The table below gives the mean nearest-neighbour distance, minimum direct gap and density of 14 crystals that contain antimony, all calculated with PBE+D3(BJ) in the unnamed code.

| crystal | mean nearest-neighbour distance (Å) | minimum direct gap (eV) | density (g/cm³) |
|---|---|---|---|
| BiSbS3 (R3m) | 2.737 | 0.398 | 5.77 |
| MgSbSe3 (R-3) | 2.561 | 1.086 | 4.93 |
| ScSbTe2S (R3m) | 2.793 | 1.085 | 5.53 |
| AgSbBr4 (P3m1) | 2.770 | 1.147 | 4.88 |
| Sb2Se3 (C2/m) | 2.663 | 0.172 | 6.09 |
| AgSbCl4 (P3m1) | 2.628 | 1.323 | 3.85 |
| Sb2TeSeS (R3m) | 2.824 | 0.491 | 5.93 |
| BiSb3Te5Se (R3m) | 3.011 | 0.157 | 6.91 |
| Sb2S3 (Pnma) | 2.544 | 1.220 | 4.80 |
| Bi2Sb4Te7Se2 (Cm) | 2.984 | 0.157 | 6.98 |
| Na3Sb (P6_3/mmc) | 3.069 | 0.566 | 2.84 |
| In2SbBr (Cm) | 2.847 | 0.417 | 5.44 |
| Sb2TeSeS (P2/m) | 2.797 | 0.439 | 5.91 |
| Bi3SbS6 (R-3m) | 2.734 | 0.385 | 6.24 |

There is a general tendency for the density to be lower in crystals with a larger minimum direct gap. The tendency does not hold for AgSbBr4 and Na3Sb. With a minimum direct gap of 1.147 eV, AgSbBr4 exceeds Na3Sb (0.566 eV), while its density of 4.88 g/cm³ is higher than the 2.84 g/cm³ of Na3Sb. Crystals that contain bismuth, 4 in number, show a mean minimum direct gap of 0.274 eV, compared with 0.795 eV for the rest.

Whether every one of these crystals can actually be made is not shown by such calculations. Some are known only on paper.